This table holds calculated band gaps for 12 crystals of two elements. The calculations used HSE06 and were run in the unnamed code. Before these calculations, I relaxed the crystal structures with rVV10. The mean atomic mass in the table is not a result of the calculations. It follows from the formula of each crystal.

```
crystal    structure  mean atomic mass (u)  band gap (eV)
BP       zinc blende                  20.9            2.0
GeS             Pnma                  52.3            2.0
CdCl2           R-3m                  61.1            4.6
VSe2           P-3m1                  69.6            0.0
CdS           P3_221                  72.2            1.7
HfSe2      CdI2 type                 112.1            1.1
PtSe2      CdI2 type                 117.7            0.0
CdI2       CdI2 type                 122.1            3.2
CdI2          P6_3mc                 122.1            3.1
PbBr2           R-3m                 122.3            3.4
ReTe2           Pa-3                 147.1            0.0
PbTe       rock salt                 167.4            1.3
```

The band gap does not follow the mean atomic mass in any clear way here. The 3 crystals that contain selenium have a mean band gap of 0.4 eV, the others a mean of 2.4 eV.